For 10 crystals that contain zinc, we calculated the Young's modulus, heat capacity at 300 K, Grüneisen parameter and density using PBEsol as implemented in VASP, and the results are collected here.

| crystal | Young's modulus (GPa) | isobaric heat capacity at 300 K (J/(K·mol of atoms)) | Grüneisen parameter at 300 K | density (g/cm³) |
|---|---|---|---|---|
| K2MgZnF6 (Fm-3m) | 104.7 | 23 | 1.43 | 3.6 |
| Li2ZnSnS4 (I-42m) | 49.1 | 22 | 0.66 | 3.3 |
| Zn3AlRh4 (Im-3m) | 246.7 | 24 | 2.04 | 10.0 |
| Zn4Se3S (P-43m) | 77.6 | 24 | 0.80 | 5.1 |
| MgZn2TeS2 (P3m1) | 63.6 | 23 | 0.71 | 4.1 |
| Y2ZnCu (Heusler) | 88.9 | 25 | 1.43 | 6.1 |
| Y2ZnHg (Heusler) | 82.0 | 26 | 1.45 | 7.9 |
| ZnGeAs2 (I-42d) | 100.3 | 23 | 0.73 | 5.3 |
| ZnCd2S3 (P3m1) | 56.1 | 23 | 0.53 | 4.7 |
| SrCa3Zn2N4 (Amm2) | 111.2 | 21 | 1.29 | 4.0 |

Among these crystals, Zn3AlRh4 has the largest Grüneisen parameter (2.04) and ZnCd2S3 the smallest (0.53). The Grüneisen parameter and the Young's modulus broadly rise together: where the Grüneisen parameter is larger, the Young's modulus is mostly higher. Y2ZnHg and SrCa3Zn2N4 go against this trend: Y2ZnHg has the larger Grüneisen parameter of the two (1.45 against 1.29), yet its Young's modulus is lower (82.0 GPa against 111.2 GPa). The 4 crystals that contain sulfur have a mean Grüneisen parameter of 0.68, compared with 1.40 for the rest.